For 6 crystals that contain molybdenum the table gives mean nearest-neighbour distance, elastic constant C13 and effective hole mass. The numbers were calculated with PBE+D3(BJ), run in the unnamed code. Mean atomic mass is read off the composition, so it is not a result of the runs.

```
crystal           mean nearest-neighbour distance (Å)  mean atomic mass (u)  C13 (GPa)  hole mass (mₑ)
WMoO4 (P-6m2)                                   2.039                 57.30       9.22             0.5
WMoS4 (P-6m2)                                   2.404                 68.01      10.49             0.7
Mo2TeSeS2 (R3m)                                 2.481                 77.10      18.86             0.9
WMoSe2S2 (P-6m2)                                2.469                 83.64      11.77             0.8
WMoSe4 (P-6m2)                                  2.530                 99.28      13.02             0.9
MoTeSe (P-6m2)                                  2.624                100.84      14.61             0.8
```

The elastic constant C13 spans from WMoO4, at 9.22 GPa, to Mo2TeSeS2, at 18.86 GPa. Crystals with a higher elastic constant C13 tend to have a larger effective hole mass as well, though not in every case.

Compare MoTeSe and WMoSe4. The elastic constant C13 of MoTeSe is higher (14.61 GPa against 13.02 GPa), but its effective hole mass is smaller (0.8 mₑ against 0.9 mₑ). WMoO4 9.22 GPa, WMoS4 10.49 GPa, WMoSe4 13.02 GPa: going down the group, the elastic constant C13 rises at every step.